# A table of distance to the site's neighbours, change in volume per atom and substitution energy for point defects in crystals that contain nitrogen

In this example we look at 13 point defects in crystals that contain nitrogen. For each of them the table gives the distance to the site's neighbours, change in volume per atom and substitution energy, all calculated with MACE-MPA-0 using MACE.

```
crystal     crystal structure                                                                defect  mean distance to neighbours (Å)  change in volume (%)  substitution energy (eV)
Nb2AlN3                  C2/m                                             S-doped, cell of 36 atoms                           2.4045                  3.63                     1.773
TaWCN                    Pmm2                                             P-doped, cell of 32 atoms                           2.3265                  2.58                     0.581
ZrHfN2                     Pm                                             B-doped, cell of 24 atoms                           2.3091                  1.08                     1.883
HfTaNb4N6                Amm2                                             O-doped, cell of 24 atoms                           2.2856                  0.21                    −0.746
Zr2Hf2N3                  R3m   C-doped, −0.8% biaxial strain in the (0001) plane, cell of 28 atoms                           2.2814                 −0.06                     1.241
ScAl2In3N6               P31m                                            Hg-doped, cell of 36 atoms                           2.2777                  0.74                     2.632
TaN                   WC type  Nb-doped, −2.4% biaxial strain in the (0001) plane, cell of 36 atoms                           2.2212                  0.05                    −0.005
ZrTiTaN3                 P3m1                                            Hf-doped, cell of 24 atoms                           2.2087                  0.81                    −1.641
AlGaPN                     Pm                                             O-doped, cell of 32 atoms                           2.2057                  2.43                    −2.701
AlN                  wurtzite  Pb-doped, −1.5% biaxial strain in the (0001) plane, cell of 36 atoms                           2.1898                  2.09                     6.291
GaIn3N4                  P3m1                                             C-doped, cell of 32 atoms                           2.1535                  0.26                     1.829
Si5GeN8                    Pm                                             S-doped, cell of 28 atoms                           2.1079                  3.50                     2.900
MgSiN2                 Pna2_1                                            Ga-doped, cell of 32 atoms                           1.9285                  1.69                     3.145
```

If we sort the table by change in volume per atom, S-doped Nb2AlN3 comes out on top with 3.63 %, and C-doped Zr2Hf2N3 sits at the bottom with −0.06 %. The substitution energy and the change in volume per atom do not seem to follow each other in any clear way for the crystals listed. The defect energies shown are for neutral defects, with atoms exchanged with the pure elements.